This table covers 16 magnesium-doped crystals. Listed are substitution energy and maximum gap near the Fermi level, calculated at the PBE level with Quantum ESPRESSO.

| crystal | crystal structure | defect | substitution energy (eV) | max. gap near the Fermi level (eV) |
|---|---|---|---|---|
| CuAg3Cl4 | P-43m | Mg-doped, cell of 32 atoms | −2.097 | 0.402 |
| ZnCu2GeSe4 | I-42m | Mg-doped, cell of 32 atoms | −1.352 | 0.432 |
| Zn2In2CdO6 | R3m | Mg-doped, cell of 44 atoms | −2.559 | 0.587 |
| Ga2InN3 | P6_3mc | Mg-doped, cell of 36 atoms | 0.632 | 0.653 |
| NaBiO3 | R-3 | Mg-doped, cell of 30 atoms | −1.956 | 0.711 |
| TiFeO3 | R3c | Mg-doped, cell of 40 atoms | −3.619 | 0.869 |
| ZnCd2S3 | P3m1 | Mg-doped, cell of 24 atoms | −1.582 | 1.325 |
| AlInP2 | R3m | Mg-doped, cell of 28 atoms | 0.161 | 1.379 |
| Al7As4P3 | C2 | Mg-doped, cell of 28 atoms | 1.029 | 1.478 |
| ScGaN2 | R-3m | Mg-doped, cell of 28 atoms | −0.569 | 1.582 |
| AlGaIn2O6 | R3 | Mg-doped, cell of 40 atoms | 2.788 | 1.925 |
| AlGa2InO6 | R3 | Mg-doped, cell of 40 atoms | 2.813 | 2.470 |
| LiNbO3 | R3c | Mg-doped, cell of 40 atoms | 0.095 | 3.185 |
| NaLiAl2O4 | Pc | Mg-doped, cell of 32 atoms | 1.645 | 3.599 |
| ScAlGa2O6 | R3 | Mg-doped, cell of 40 atoms | 0.293 | 3.769 |
| Li3PO4 | Pmn2_1 | Mg-doped, cell of 32 atoms | 2.777 | 4.749 |

Mg-doped Li3PO4 has the largest maximum gap near the Fermi level, 4.749 eV, and Mg-doped CuAg3Cl4 the smallest, 0.402 eV. In most pairs of crystals, the one with the larger maximum gap near the Fermi level also has the higher substitution energy. Compare Mg-doped TiFeO3 and Mg-doped ZnCu2GeSe4: Mg-doped TiFeO3 has the larger maximum gap near the Fermi level (0.869 eV, 0.432 eV), yet its substitution energy of −3.619 eV is lower than that of Mg-doped ZnCu2GeSe4, −1.352 eV. Mean maximum gap near the Fermi level is 3.844 eV for the 3 crystals that contain lithium and 1.352 eV for the rest.

All defects are neutral, and the energies refer to exchange of atoms with the pure elements.